Calculated Drude plasma energy, density of states near the Fermi level and product of resistivity and mean free path for 6 crystals that contain nitrogen (PBE, VASP).

```
crystal    structure  Drude plasma energy (eV)  DOS within 0.2 eV of the Fermi level (states/eV per atom)  resistivity × mean free path (×10⁻¹⁶ Ω m²)
TiNbCr2N2       P4mm                     5.192                                                      0.406                                       10.54
VW2N3            R32                     6.102                                                      0.556                                        6.87
Ti3CN2          Immm                     6.059                                                      0.370                                        8.38
V2N           rutile                     4.121                                                      0.910                                        8.16
HfMoCN          P3m1                     3.449                                                      0.370                                       16.47
Hf2CrN3        P-3m1                     5.232                                                      0.323                                       11.39
```

Range of density of states near the Fermi level: from 0.323 states/eV per atom for Hf2CrN3 up to 0.910 states/eV per atom for V2N. Where the density of states near the Fermi level is higher, the product of resistivity and mean free path tends to be smaller. TiNbCr2N2 goes against this: its density of states near the Fermi level is higher than that of Ti3CN2 (0.406 states/eV per atom against 0.370 states/eV per atom), yet its product of resistivity and mean free path of 10.54 ×10⁻¹⁶ Ω m² is larger than the 8.38 ×10⁻¹⁶ Ω m² of Ti3CN2.